For this part of the report we calculated the band gaps of 15 crystals of space group Amm2 using PBE0@PBE in GPAW 26.7.0, and the results are collected in the table. All crystal structures come from an earlier relaxation with PBE. Unlike the other columns, the mean atomic mass is taken from the formula and not from the calculations.

\begin{tabular}{lrr}
\hline
crystal & band gap (eV) & mean atomic mass (u) \\
\hline
In4AsP3 & 1.477 & 78.39 \\
NaLaHf2S6 & 2.476 & 71.12 \\
GeC7 & 2.652 & 19.59 \\
AlGa3AsP3 & 2.706 & 50.50 \\
WMoO6 & 3.707 & 46.97 \\
Si2GeSnO8 & 4.420 & 31.29 \\
KTaO3 & 4.663 & 53.61 \\
NaNbO3 & 4.693 & 32.78 \\
Sr2ZrSnO6 & 4.709 & 48.12 \\
Zr3GeO8 & 4.821 & 39.52 \\
SrZr2PbO6 & 5.740 & 57.33 \\
BaSrZr2O6 & 5.799 & 50.34 \\
BaCaZr2O6 & 5.994 & 45.59 \\
KYZr2O6 & 6.374 & 40.64 \\
NaLaHf2O6 & 6.382 & 61.49 \\
\hline
\end{tabular}

The band gap ranges from 1.477 eV for In4AsP3 up to 6.382 eV for NaLaHf2O6. Comparing the mean atomic mass with the band gap does not show a clear pattern for these crystals. AlGa3AsP3 and BaSrZr2O6 have nearly the same mean atomic mass (50.50 u and 50.34 u), but their band gaps are clearly different (2.706 eV and 5.799 eV). The 11 crystals that contain oxygen have a mean band gap of 5.209 eV, compared with 2.328 eV for the others.